Mean nearest-neighbour distance and density of states near the Fermi level of films that contain vanadium

In this example, 7 films that contain vanadium are compared. Their mean nearest-neighbour distance and density of states near the Fermi level were calculated with AM05, using SIESTA 5.4.2.

| crystal | crystal structure | film | mean nearest-neighbour distance (Å) | DOS within 0.2 eV of the Fermi level (states/eV per atom) |
|---|---|---|---|---|
| VZn3(111) | Cu3Au type | 4.3 Å | 2.47 | 1.07 |
| VNi4Mo(010) | – | 7 Å, Mo at the surface | 2.46 | 1.26 |
| VNi2(010) | – | 7 Å, V at the surface | 2.43 | 1.30 |
| VCrNi4(010) | – | 7 Å, Cr at the surface | 2.41 | 1.27 |
| VFe(110) | CsCl type | 8.0 Å | 2.37 | 1.03 |
| VNi2SiGe2(110) | – | 8 Å, V at the surface | 2.34 | 0.60 |
| LiVO2(11-20) | R-3m | 6.9 Å | 1.92 | 0.53 |

Of all crystals in the table, VZn3(111) has the largest mean nearest-neighbour distance, 2.47 Å, while LiVO2(11-20) has the smallest mean nearest-neighbour distance, 1.92 Å. When the crystals are compared in pairs, the one with the larger mean nearest-neighbour distance usually also has the higher density of states near the Fermi level. Not all crystals follow the trend, as VZn3(111) and VNi2(010) show. The mean nearest-neighbour distance is larger for VZn3(111) (2.47 Å versus 2.43 Å), but the density of states near the Fermi level of VZn3(111), 1.07 states/eV per atom, is lower than that of VNi2(010), 1.30 states/eV per atom.